**Computed maximum atomic spin moment and defect formation energy of point defects in crystals that contain zirconium**

What you see in the table are the maximum atomic spin moment and defect formation energy of 8 point defects in crystals that contain zirconium, calculated with PBE using VASP.

```
crystal        crystal structure                                      defect  max. spin moment of an atom (μB)  defect formation energy (eV)
CsRbZrCl6                  F-43m           Li interstitial, cell of 37 atoms                              0.22                          -0.5
ZrTiCrN3                    P3m1         Ti-on-Zr antisite, cell of 24 atoms                              2.33                           0.0
Zr2Co21B6                  Fm-3m            B interstitial, cell of 30 atoms                              1.65                           0.0
ZrHfCrN3                    P3m1         Cr-on-Zr antisite, cell of 36 atoms                              2.58                           2.9
Zr2Co2SbP                    R3m         Zr-on-Sb antisite, cell of 24 atoms                              0.13                           3.6
Zr2HfTiSi4O16                 C2  Si vacancy (site 1 of 3), cell of 23 atoms                              0.58                          12.8
Zr3HfO8                     Pmm2  Zr vacancy (site 2 of 2), cell of 23 atoms                              0.58                          15.9
ZrHf3O8                     Pmm2  Hf vacancy (site 1 of 2), cell of 23 atoms                              0.59                          16.1
```

The defect formation energy is highest for the Hf vacancy in ZrHf3O8 (16.1 eV) and lowest for the Li interstitial in CsRbZrCl6 (-0.5 eV). In this table there is no clear connection between the defect formation energy and the maximum atomic spin moment. Group the crystals into those that contain oxygen, 3 of them, and the others. The mean defect formation energy is 14.9 eV for the first group and 1.2 eV for the second.